# Calculated mean nearest-neighbour distance and surface energy of films with (11-20) faces

The following data cover 11 films with (11-20) faces. For each crystal they give the mean nearest-neighbour distance and surface energy, calculated with SevenNet-l3i5+D3(BJ) in SevenNet.

| crystal | crystal structure | film | mean nearest-neighbour distance (Å) | surface energy (J/m²) |
|---|---|---|---|---|
| WN2(11-20) | P-6m2 | 4.3 Å | 1.5617 | 2.63 |
| ZnGeN2(11-20) | R3m | 4.8 Å | 1.8394 | 1.62 |
| ZnSiN2(11-20) | R3m | 6.1 Å | 1.7569 | 1.56 |
| InN(11-20) | wurtzite | 9.0 Å | 2.1302 | 1.51 |
| MgZnO2(11-20) | P3m1 | 6.5 Å | 1.9265 | 1.42 |
| GaInAsP(11-20) | R3m | 6.2 Å | 2.4242 | 0.82 |
| In2AsP(11-20) | R3m | 6.4 Å | 2.5799 | 0.72 |
| KBiS2(11-20) | R-3m | 10.2 Å | 2.8083 | 0.59 |
| CdS(11-20) | wurtzite | 6.3 Å | 2.4924 | 0.52 |
| In3SbAs2(11-20) | P3m1 | 8.8 Å | 2.6893 | 0.52 |
| ZnCd2Te3(11-20) | P3m1 | 9.2 Å | 2.7048 | 0.34 |

Where the mean nearest-neighbour distance is larger, the surface energy is usually lower. A counterexample is found in KBiS2(11-20) and CdS(11-20). With 2.8083 Å against 2.4924 Å, KBiS2(11-20) has the larger mean nearest-neighbour distance. With 0.59 J/m² against 0.52 J/m², its surface energy is still higher than that of CdS(11-20). Averaged over the 4 crystals that contain nitrogen, the surface energy is 1.83 J/m². For the rest of the table the mean is 0.70 J/m².